## Work function and surface energy of films that contain antimony

Below, the work function and surface energy of 19 films that contain antimony are shown. These values were obtained from PBEsol calculations in GPAW.

| crystal | crystal structure | film | work function (eV) | surface energy (J/m²) |
|---|---|---|---|---|
| Sb2Te3(100) | Immm | 6.5 Å | 4.71 | 0.284 |
| GaAlSb2(010) | Cm | 5.5 Å | 4.30 | 0.307 |
| GeSnSb2(11-20) | R3m | 9.7 Å | 4.52 | 0.389 |
| SnSb(100) | I-4m2 | 8.9 Å | 4.38 | 0.394 |
| Sr4BiSb(100) | I4mm | 7.5 Å | 2.71 | 0.543 |
| NiSbS(001) | P2_13 | 5.9 Å | 4.62 | 0.660 |
| Al2SbP(11-20) | R3m | 6.2 Å | 5.14 | 0.720 |
| InAu2Sb(100) | Pmmn | 8.7 Å | 4.48 | 0.760 |
| CrSb2(101) | I4/mcm | 8.5 Å | 4.38 | 0.824 |
| ZnNiSb(110) | half-Heusler | 4.1 Å | 4.60 | 1.076 |
| TiSb2(101) | I4/mcm | 6.5 Å | 4.38 | 1.098 |
| ScNi2Sb(110) | Heusler | 4.4 Å | 3.70 | 1.253 |
| OsSbSe(001) | P2_1/c | 11.8 Å | 4.67 | 1.327 |
| CrFeSb2(10-10) | P-3m1 | 6.8 Å | 4.64 | 1.349 |
| Ru3Sb(111) | Cu3Au type | 4.5 Å | 4.47 | 1.381 |
| TiGaSb(100) | Fdd2 | 7.9 Å | 4.18 | 1.413 |
| MnNiSb(110) | half-Heusler | 4.1 Å | 4.47 | 1.430 |
| LuNiSb(110) | half-Heusler | 6.6 Å | 4.05 | 1.535 |
| Co2Sb(100) | P4/nmm | 9.3 Å | 4.61 | 1.559 |

The work function ranges from 2.71 eV for Sr4BiSb(100) to 5.14 eV for Al2SbP(11-20). A clear link between surface energy and work function is not seen here.